Properties of crystals of three elements: volume per atom, density and minimum direct gap

Calculations with PBEsol in SIESTA supplied the volume per atom, density and minimum direct gap shown below for 11 crystals of three elements.

```
crystal           volume per atom (Å³)  density (g/cm³)  minimum direct gap (eV)
Na6ZnS4 (P6_3mc)                21.428              2.3                      2.2
MgSc2S4 (spinel)                21.347              2.7                      1.4
GeSnO4 (P6_3mc)                 25.403              2.8                      1.4
BaSrH4 (P4/mmm)                 18.357              3.5                      0.8
AlBAs2 (Cm)                     18.222              4.3                      1.0
Sc3GaO6 (Cm)                    11.475              4.3                      3.7
AlGaO3 (Cm)                     10.065              4.8                      3.2
Si5PbC6 (P31m)                  11.508              5.0                      2.4
Cd3Te2Se (P3m1)                 31.634              5.9                      0.3
ScTaO4 (C2/c)                   10.867              7.4                      3.7
ZrHf3O8 (Pmmm)                  10.707              9.8                      3.4
```

Of the crystals listed, Cd3Te2Se has the largest volume per atom, at 31.634 Å³, and AlGaO3 the smallest, at 10.065 Å³. On the whole, the volume per atom is smaller where the minimum direct gap is larger. Compared with AlBAs2, Na6ZnS4 has the larger minimum direct gap (2.2 eV against 1.0 eV) and yet the larger volume per atom (21.428 Å³ against 18.222 Å³). Another exception concerns GeSnO4 and BaSrH4. Of the two, GeSnO4 has the larger minimum direct gap, 1.4 eV as opposed to 0.8 eV, whereas its volume per atom is larger: 25.403 Å³ for GeSnO4 and 18.357 Å³ for BaSrH4. Among the entries, 5 crystals contain oxygen. Their mean volume per atom is 13.703 Å³, while that of the others is 20.416 Å³.